Calculated values of formation energy, volume per atom and density for crystals of space group C2/c

This table holds calculated values, not measured ones: the formation energy, volume per atom and density of 14 crystals of space group C2/c, obtained with r2SCAN in the unnamed code. The mean atomic mass is given by the formula and does not depend on the calculations.

```
crystal     formation energy (eV/atom)  volume per atom (Å³)  density (g/cm³)  mean atomic mass (u)
Mn5C2                             0.20                   8.8              8.1                 42.67
CaO2                             -2.16                  12.3              3.2                 24.03
Mn5Ge2                           -0.07                  14.8              6.7                 59.99
AuPt2                             0.07                  16.0             20.3                195.71
AgAuPt                           -0.01                  16.6             16.7                166.64
Ag2Au                            -0.07                  17.4             13.2                137.57
HfZn3AlGa2                       -0.19                  17.7              7.2                 77.29
ScPS2                            -1.01                  19.9              2.9                 35.01
Rb2KF3                           -2.89                  21.2              3.5                 44.50
ScAsS2                           -1.14                  22.1              3.5                 46.00
ScSbS2                           -1.35                  23.8              4.0                 57.71
SiSn                              0.21                  24.6              5.0                 73.40
ScBiS2                           -1.45                  24.8              5.3                 79.51
Sn3TeSe2                         -0.35                  28.9              6.1                106.95
```

A higher formation energy usually goes with a higher density here. The tendency does not hold for SiSn and Ag2Au. The formation energy of SiSn is 0.21 eV/atom and that of Ag2Au is -0.07 eV/atom, but the density of SiSn, 5.0 g/cm³, is lower than the 13.2 g/cm³ of Ag2Au. The formation energy ranges from -2.89 eV/atom for Rb2KF3 to 0.21 eV/atom for SiSn.